The substitution energy and change in volume per atom given below for 6 point defects in crystals that contain nickel were obtained from SevenNet-l3i5 calculations performed with SevenNet 0.13.0.

| crystal | crystal structure | defect | substitution energy (eV) | change in volume (%) |
|---|---|---|---|---|
| NiSi2 | fluorite | Sb-doped, cell of 24 atoms | 1.385 | 3.9 |
| CoNi3Si2 | Pmc2_1 | As-doped, cell of 24 atoms | 1.046 | 1.8 |
| Al6Ni2IrRu3 | P4mm | Zn-doped, cell of 24 atoms | 0.881 | 1.2 |
| Ti3Ni13 | P-6m2 | Fe-doped, cell of 48 atoms | 0.629 | 0.0 |
| MnZnNi6 | P4/mmm | In-doped, cell of 32 atoms | 0.249 | 1.6 |
| Co2Ni3Si10 | Immm | Fe-doped, cell of 30 atoms | -0.505 | -0.6 |

Sb-doped NiSi2 shows the largest change in volume per atom of all entries, 3.9 %. At the other end of the range lies Fe-doped Co2Ni3Si10, with -0.6 %. The change in volume per atom and the substitution energy are positively correlated in this set, in that a larger change in volume per atom usually goes together with a higher substitution energy. In-doped MnZnNi6 and Zn-doped Al6Ni2IrRu3 provide a counterexample. The change in volume per atom of In-doped MnZnNi6 is larger (1.6 % against 1.2 %), but the substitution energy of In-doped MnZnNi6 is lower (0.249 eV against 0.881 eV).

All defects are neutral, and their energies refer to atoms exchanged with the pure elements.